# Computed effective electron mass and band gap, crystals that contain tellurium

Calculated values of effective electron mass and band gap follow for 10 crystals that contain tellurium. Method: WC. Program: SIESTA 5.4.2.

| crystal | electron mass (mₑ) | band gap (eV) |
|---|---|---|
| GaInHgTe4 (I-4) | 0.048 | 0.321 |
| Cd7Te5SeS (Cm) | 0.060 | 0.525 |
| MgZn5Te3Se3 (P3m1) | 0.098 | 0.620 |
| Ga2HgTe4 (I-4) | 0.077 | 0.744 |
| Mg2Cd3Te5 (R3m) | 0.100 | 1.127 |
| Zn5TeSeS3 (Imm2) | 0.134 | 1.237 |
| MgGa2Te2Se2 (C2) | 0.152 | 1.399 |
| Mg2ZnAl3Sb3Te3 (Cm) | 0.096 | 1.401 |
| Sr2CaTe3 (P-3m1) | 0.307 | 1.736 |
| Na2Te (antifluorite) | 0.218 | 2.097 |

The band gap ranges from 0.321 eV for GaInHgTe4 to 2.097 eV for Na2Te. On the whole, the effective electron mass is larger where the band gap is larger. Mg2ZnAl3Sb3Te3 and Mg2Cd3Te5 are an exception. The band gap of Mg2ZnAl3Sb3Te3, 1.401 eV, exceeds that of Mg2Cd3Te5, 1.127 eV, yet the effective electron mass of Mg2ZnAl3Sb3Te3 is smaller: 0.096 mₑ against 0.100 mₑ. Whether every one of these crystals can actually be made is not something these calculations reveal. Some are known only on paper.